The table lists the lattice parameter b and volume per atom of 7 crystals of space group Pm, calculated with RPBE in VASP.

```
crystal      b (Å)  volume per atom (Å³)
Ni3Pt3SiGe2   3.55                  14.2
Ni2PdSi4Ge    3.61                  15.4
Ni2PdPtSi4    3.48                  14.0
AlGa2InPN3    3.49                  15.0
Al4As3P       4.03                  23.3
Ni2PdIrSi4    3.43                  13.8
ZrTi3Si4      3.71                  16.0
```

Among the crystals listed, Al4As3P has the largest volume per atom (23.3 Å³) and Ni2PdIrSi4 the smallest (13.8 Å³). Volume per atom and lattice parameter b broadly go together in this set, with a larger volume per atom usually matched by a larger lattice parameter b. AlGa2InPN3 and Ni3Pt3SiGe2 run against this tendency. The volume per atom of AlGa2InPN3 is larger (15.0 Å³ against 14.2 Å³), yet its lattice parameter b is smaller (3.49 Å against 3.55 Å). The 4 crystals that contain nickel have a mean volume per atom of 14.3 Å³, compared with 18.1 Å³ for the rest.